For 14 crystals of space group Pm-3m, the mean nearest-neighbour distance and bulk modulus were calculated with optB88-vdW using CP2K 2026.2. The results are collected in the following table.

| crystal | mean nearest-neighbour distance (Å) | bulk modulus (GPa) |
|---|---|---|
| Cs3RbH4 | 3.13 | 11.5 |
| CsRb3H4 | 3.04 | 12.5 |
| Rb4I3Br | 3.62 | 12.8 |
| Rb4IBr3 | 3.51 | 14.2 |
| SnPb3Te4 | 3.30 | 37.5 |
| Na4ClF3 | 2.50 | 38.1 |
| Cd4Te3S | 3.01 | 52.4 |
| Cd3PbSe4 | 2.95 | 55.2 |
| La4PTe3 | 3.21 | 62.1 |
| LaSc3As4 | 2.86 | 76.7 |
| BaB6 | 1.95 | 144.4 |
| SrB6 | 1.89 | 148.0 |
| YB6 | 1.82 | 172.0 |
| LaB6 | 1.86 | 173.4 |

Of all crystals listed, LaB6 shows the highest bulk modulus (173.4 GPa). At the other end of the range stands Cs3RbH4, with 11.5 GPa. The data suggest an inverse link between bulk modulus and mean nearest-neighbour distance, in the sense that a smaller mean nearest-neighbour distance is mostly found together with a higher bulk modulus. The trend does not hold for all pairs. The bulk modulus of Rb4IBr3 is higher than that of Cs3RbH4 (14.2 GPa against 11.5 GPa), but its mean nearest-neighbour distance is larger (3.51 Å against 3.13 Å). SnPb3Te4 and CsRb3H4 also depart from the tendency. The bulk modulus of SnPb3Te4 is higher (37.5 GPa compared with 12.5 GPa), but its mean nearest-neighbour distance is larger, at 3.30 Å against 3.04 Å for CsRb3H4. Separating out the 4 crystals that contain boron gives a mean bulk modulus of 159.4 GPa for this subset and 37.3 GPa for the others.